Films with (10-10) faces: surface energy, electron affinity, ionisation energy and minimum direct gap

The table lists the surface energy, electron affinity, ionisation energy and minimum direct gap of 10 films with (10-10) faces, all calculated with PBEsol in VASP.

```
crystal            crystal structure    film  surface energy (J/m²)  electron affinity (eV)  ionisation energy (eV)  minimum direct gap (eV)
ScAlN2(10-10)                   R-3m   3.5 Å                    2.3                    2.75                   4.409                     1.87
CuH(10-10)                  wurtzite  12.2 Å                    0.6                    3.97                   4.412                     1.00
Al6SbAs3P2(10-10)               P31m  18.1 Å                    0.8                    3.92                   5.298                     1.46
AlAs(10-10)                 wurtzite   6.9 Å                    0.7                    3.91                   5.426                     1.66
CdHgS2(10-10)                 P6_3mc  10.8 Å                    0.4                    4.96                   5.621                     0.66
AlInO3(10-10)               P6_3/mmc   8.5 Å                    1.1                    4.40                   5.768                     1.52
Al5GaN6(10-10)                  P31m   9.4 Å                    2.4                    3.07                   5.892                     2.82
MgTe(10-10)                 wurtzite   7.9 Å                    0.3                    3.42                   5.902                     2.48
MgSe(10-10)                 wurtzite  14.6 Å                    0.5                    3.71                   6.241                     2.54
SnO2(10-10)                   P3_121  10.6 Å                    0.1                    6.40                   7.653                     1.26
```

On the whole, the minimum direct gap is smaller where the electron affinity is larger. A departure from this is found for MgSe(10-10) and ScAlN2(10-10). Although the electron affinity of MgSe(10-10) is larger (3.71 eV versus 2.75 eV), its minimum direct gap is larger (2.54 eV versus 1.87 eV). SnO2(10-10) shows the largest electron affinity in the table (6.40 eV), ScAlN2(10-10) the smallest (2.75 eV).